Computed mean nearest-neighbour distance, transverse speed of sound and Young's modulus across crystals of space group P1

Calculated values of mean nearest-neighbour distance, transverse speed of sound and Young's modulus are given for 20 crystals of space group P1. The calculations used MACE-MPA-0 in MACE 0.3.16.

```
crystal,mean nearest-neighbour distance (Å),transverse speed of sound (km/s),Young's modulus (GPa)
Si2As3PO14,1.6711,4.24,183.58
AlCd2AgTe4,2.7238,1.45,29.79
Ni2PdSn4,2.6562,2.13,102.52
Mg3ZnCd2O6,2.0217,2.60,84.64
Al2In2SbAs2P,2.5113,2.42,69.39
Ba3GeSnB6O16,1.6188,2.58,77.27
TiGe3As4O2,2.0880,1.87,36.54
KNa7B4O10,1.7457,2.95,55.29
ZrTi2Si3O12,1.6916,2.10,27.52
Ta2SbAsO8,1.9205,2.54,111.98
KNaLi6Pb2O8,2.0534,2.47,74.56
Ga2In4As3P3,2.4939,2.38,72.32
MgZn3Cd4O8,2.0542,2.22,77.44
MgZnCdO3,2.0223,2.46,82.75
AlGa7C2O8,1.8790,3.07,106.77
CdSiGeSnO7,1.7736,3.20,141.15
La3Y3TaNbS14,2.5664,2.26,59.80
Li2Ga2SiGe3O12,1.7738,2.97,101.60
MgGeSbAs,2.5548,1.48,25.71
Cu4SiGeS6,2.2185,2.68,78.48
```

The transverse speed of sound and the mean nearest-neighbour distance broadly run in opposite directions: crystals with a higher transverse speed of sound generally have a smaller mean nearest-neighbour distance. Cu4SiGeS6 and ZrTi2Si3O12 run against this: Cu4SiGeS6 has the higher transverse speed of sound (2.68 km/s against 2.10 km/s), yet its mean nearest-neighbour distance is larger, 2.2185 Å against 1.6916 Å. Whether each of these crystals can actually be made is not settled by such calculations. Some are known only on paper.